# A table of computed minimum direct gap and maximum zone-centre phonon frequency without LO shift for crystals of four elements

We calculated the minimum direct gap and maximum zone-centre phonon frequency without LO shift of 10 crystals of four elements with r2SCAN. The runs were done in the unnamed plane-wave code. The table below collects the results.

```
crystal             minimum direct gap (eV)  max. phonon at Γ, no LO shift (cm⁻¹)
MgCu2SnSe4 (I-42m)                      0.2                                295.85
K2SrCdSb2 (Pmc2_1)                      0.7                                153.01
CaHgSO (P6_3mc)                         1.2                                527.64
Al2CuAsTe2 (I-4m2)                      1.2                                369.38
GaAuSnS4 (I-4)                          1.3                                351.68
BeCdSi2As4 (I-4)                        1.5                                471.58
Mg2GeSnS6 (R3)                          1.7                                361.22
ScPb2BiO6 (Fm-3m)                       2.6                                763.80
NaLi3H8N4 (C2)                          3.3                               3491.76
Ba2LaSbO6 (Fm-3m)                       4.9                                750.34
```

The minimum direct gap reaches its maximum of 4.9 eV for Ba2LaSbO6. Its minimum, 0.2 eV, belongs to MgCu2SnSe4. A larger minimum direct gap usually goes with a higher maximum zone-centre phonon frequency without LO shift in this set. Mg2GeSnS6 and CaHgSO run against this trend. Mg2GeSnS6 has the larger minimum direct gap (1.7 eV against 1.2 eV). Yet its maximum zone-centre phonon frequency without LO shift is lower (361.22 cm⁻¹ against 527.64 cm⁻¹). We separate the 3 crystals that contain oxygen from the rest. Their mean minimum direct gap is 2.9 eV, against 1.4 eV for the others. Whether every crystal here can be made is not settled by such calculations. Some of them are known only on paper.